# Crystals of space group Amm2 that contain sulfur: mean nearest-neighbour distance, band gap, lattice parameter b and lattice parameter c

Listed below are 7 crystals of space group Amm2 that contain sulfur with their mean nearest-neighbour distance, band gap, lattice parameter b and lattice parameter c, as calculated with rVV10 in the unnamed code.

| crystal | mean nearest-neighbour distance (Å) | band gap (eV) | b (Å) | c (Å) |
|---|---|---|---|---|
| Pb2SeS | 2.81 | 0.7 | 4.266 | 12.0128 |
| Sn2SeS | 2.69 | 0.5 | 4.243 | 11.8655 |
| WMoS6 | 2.25 | 0.0 | 4.376 | 18.0317 |
| Cd2SeS | 2.72 | 0.0 | 3.876 | 12.6974 |
| PbSnS2 | 2.69 | 0.7 | 4.169 | 11.8060 |
| Hg2SeS | 2.72 | 0.0 | 3.779 | 13.4532 |
| Ge2SeS | 2.48 | 0.7 | 4.017 | 11.2934 |

The crystals with the larger lattice parameter c generally had the smaller band gap. The tendency did not hold for Pb2SeS and Sn2SeS. With a larger lattice parameter c (12.0128 Å against 11.8655 Å), Pb2SeS nevertheless had the larger band gap of the two (0.7 eV against 0.5 eV).

In the series Ge2SeS 11.2934 Å, Sn2SeS 11.8655 Å, Pb2SeS 12.0128 Å, each replacement by the next element down the same group raised the lattice parameter c. The largest lattice parameter c was calculated for WMoS6, at 18.0317 Å, and the smallest lattice parameter c for Ge2SeS, at 11.2934 Å.